Computed values of lattice parameters a across crystals of the NiAs type

For 10 crystals of the NiAs type, the lattice parameters a were calculated with RPBE using SIESTA. The results are collected in the following table. Unlike the other columns, the mean atomic mass is derived from the formula alone and was not calculated.

```
crystal   a (Å)  mean atomic mass (u)
SiC      2.8898                    20
AlN      2.8626                    20
VN       2.7798                    32
NiSi     3.5489                    43
ZrC      3.3911                    52
NbN      2.9990                    53
NbP      3.3358                    62
GaAs     3.8672                    72
HfN      3.1728                    96
LiAu     3.9805                   102
```

No crystal in the table exceeds the lattice parameter a of LiAu, which is 3.9805 Å, and none falls below that of VN, which is 2.7798 Å. Crystals with a higher mean atomic mass tend to have a larger lattice parameter a as well, although the relation is not strict. The tendency does not hold for HfN and NiSi: with 96 u the mean atomic mass of HfN is higher than the 43 u of NiSi, while the lattice parameter a of HfN, 3.1728 Å, is smaller than that of NiSi, 3.5489 Å. The mean lattice parameter a is 2.9535 Å for the 4 crystals that contain nitrogen and 3.5022 Å for all other crystals in the table.